## Density, density of states near the Fermi level and lattice parameter a across a set of crystals with the cubic Laves structure

For 12 crystals with the cubic Laves structure I calculated the density, density of states near the Fermi level and lattice parameter a with WC, using SIESTA 5.4.2. The results are in the table. Unlike the other columns, the mean atomic mass came from the formula alone.

```
crystal	density (g/cm³)	mean atomic mass (u)	DOS within 0.2 eV of the Fermi level (states/eV per atom)	a (Å)
LaPt2	14.98	176.4	0.40	7.77
HfMo2	11.58	123.5	0.53	7.52
LuAl2	6.74	76.3	0.61	7.67
YAl2	3.98	47.6	0.64	7.81
TaNb2	11.13	122.3	0.75	7.59
Fe2Ni	8.41	56.8	0.79	6.46
Li2Lu	4.84	62.9	0.81	8.03
HfZn2	11.00	103.1	1.12	7.20
TaV2	10.62	94.3	1.31	7.07
Li2La	3.35	50.9	1.37	8.46
HfTa2	15.37	180.1	2.05	7.76
HfV2	9.81	93.5	2.16	7.24
```

HfV2 had the highest density of states near the Fermi level in the table (2.16 states/eV per atom), and LaPt2 had the lowest density of states near the Fermi level (0.40 states/eV per atom). Plotting the density against the density of states near the Fermi level for these crystals gave no clear pattern. Averaged over the 4 crystals that contain hafnium, the density of states near the Fermi level was 1.47 states/eV per atom. For the others the mean was 0.84 states/eV per atom.